Point defects in crystals that contain manganese, maximum gap near the Fermi level and maximum atomic spin moment

Here are maximum gap near the Fermi level and maximum atomic spin moment for 13 point defects in crystals that contain manganese. All values come from r2SCAN+rVV10 calculations run in the unnamed plane-wave code. All geometries had been relaxed with r2SCAN before this step.

```json
[
  {"crystal": "Cs2MnTe2", "crystal structure": "C2/c", "defect": "Rb-doped, cell of 30 atoms", "max. gap near the Fermi level (eV)": 2.523, "max. spin moment of an atom (μB)": 4.351},
  {"crystal": "MnCdSe2", "crystal structure": "Cm", "defect": "H interstitial, cell of 33 atoms", "max. gap near the Fermi level (eV)": 1.158, "max. spin moment of an atom (μB)": 4.317},
  {"crystal": "MnCO3", "crystal structure": "R-3c", "defect": "C vacancy, cell of 39 atoms", "max. gap near the Fermi level (eV)": 1.119, "max. spin moment of an atom (μB)": 4.265},
  {"crystal": "MnF2", "crystal structure": "P4_2/mnm", "defect": "Ga-doped, cell of 24 atoms", "max. gap near the Fermi level (eV)": 1.053, "max. spin moment of an atom (μB)": 4.220},
  {"crystal": "Rb2MnS2", "crystal structure": "Ibam", "defect": "H interstitial, cell of 31 atoms", "max. gap near the Fermi level (eV)": 1.460, "max. spin moment of an atom (μB)": 4.217},
  {"crystal": "Sc2MnSe4", "crystal structure": "spinel", "defect": "Sc vacancy, cell of 27 atoms", "max. gap near the Fermi level (eV)": 0.669, "max. spin moment of an atom (μB)": 4.212},
  {"crystal": "MnSnO3", "crystal structure": "R-3", "defect": "Sn-on-Mn antisite, cell of 40 atoms", "max. gap near the Fermi level (eV)": 1.196, "max. spin moment of an atom (μB)": 4.152},
  {"crystal": "MnS", "crystal structure": "I-4m2", "defect": "N interstitial, cell of 33 atoms", "max. gap near the Fermi level (eV)": 0.394, "max. spin moment of an atom (μB)": 4.126},
  {"crystal": "MnIn2O4", "crystal structure": "spinel", "defect": "N-doped, cell of 28 atoms", "max. gap near the Fermi level (eV)": 0.333, "max. spin moment of an atom (μB)": 4.072},
  {"crystal": "MnHO2", "crystal structure": "P2_1/c", "defect": "Cl-doped, cell of 32 atoms", "max. gap near the Fermi level (eV)": 0.711, "max. spin moment of an atom (μB)": 3.893},
  {"crystal": "MnAlO3", "crystal structure": "P-1", "defect": "N-doped, cell of 30 atoms", "max. gap near the Fermi level (eV)": 1.042, "max. spin moment of an atom (μB)": 3.219},
  {"crystal": "Li2MnO3", "crystal structure": "C2/m", "defect": "F-doped, cell of 36 atoms", "max. gap near the Fermi level (eV)": 1.111, "max. spin moment of an atom (μB)": 3.161},
  {"crystal": "MnNiO3", "crystal structure": "R-3", "defect": "Mn vacancy, cell of 39 atoms", "max. gap near the Fermi level (eV)": 0.281, "max. spin moment of an atom (μB)": 2.435}
]
```

Roughly speaking, maximum gap near the Fermi level follows maximum atomic spin moment: a larger maximum atomic spin moment mostly goes with a larger maximum gap near the Fermi level. Compare the Sc vacancy in Sc2MnSe4 with F-doped Li2MnO3: maximum atomic spin moment is 4.212 μB and 3.161 μB, maximum gap near the Fermi level is 0.669 eV and 1.111 eV. So the Sc vacancy in Sc2MnSe4 has the larger maximum atomic spin moment but the smaller maximum gap near the Fermi level. Same story for Ga-doped MnF2 versus the Sn-on-Mn antisite in MnSnO3. The maximum atomic spin moment of Ga-doped MnF2 is larger, 4.220 μB compared with 4.152 μB, but its maximum gap near the Fermi level is smaller, at 1.053 eV against 1.196 eV for the Sn-on-Mn antisite in MnSnO3. Rb-doped Cs2MnTe2 and the H interstitial in MnCdSe2 have nearly the same maximum atomic spin moment (4.351 μB and 4.317 μB) but clearly different maximum gaps near the Fermi level: 2.523 eV and 1.158 eV. Mean maximum atomic spin moment: 3.600 μB for the 7 crystals that contain oxygen, 4.240 μB for all others. The maximum atomic spin moment of Rb-doped Cs2MnTe2 is largest in the table at 4.351 μB, while that of the Mn vacancy in MnNiO3 is smallest at 2.435 μB.